Fermi velocity and density of states near the Fermi level of crystals that contain hafnium

For 8 crystals that contain hafnium we calculated the Fermi velocity and density of states near the Fermi level with vdW-DF-cx, using SIESTA, and the results are collected in the following table. The calculations start from structures that had already been relaxed with PBE. Unlike the other columns, the mean atomic mass is not calculated here but taken from the formula.

| crystal | structure | mean atomic mass (u) | mean Fermi velocity (×10⁵ m/s) | DOS within 0.2 eV of the Fermi level (states/eV per atom) |
|---|---|---|---|---|
| HfTiN2 | P-6m2 | 63.59 | 5.0 | 0.3 |
| HfVN2 | P-6m2 | 64.36 | 3.2 | 0.5 |
| HfNbCN | R3m | 74.35 | 6.6 | 0.3 |
| HfCrCN | R3m | 64.13 | 3.2 | 0.5 |
| HfVAsP | Imm2 | 83.83 | 2.0 | 0.8 |
| ZrHfN2 | P-6m2 | 74.43 | 6.3 | 0.3 |
| HfMoCN | R3m | 75.11 | 5.1 | 0.4 |
| HfWCN | R3m | 97.09 | 6.4 | 0.3 |

The Fermi velocity spans from 2.0 ×10⁵ m/s for HfVAsP to 6.6 ×10⁵ m/s for HfNbCN. Crystals with a higher density of states near the Fermi level mostly have a lower Fermi velocity. HfMoCN and HfTiN2 go against this. Although HfMoCN has the higher density of states near the Fermi level of the two, 0.4 states/eV per atom against 0.3 states/eV per atom, its Fermi velocity is higher, 5.1 ×10⁵ m/s against 5.0 ×10⁵ m/s. Replacing one element by heavier members of its group, HfCrCN 3.2 ×10⁵ m/s, HfMoCN 5.1 ×10⁵ m/s, HfWCN 6.4 ×10⁵ m/s, raises the Fermi velocity each time.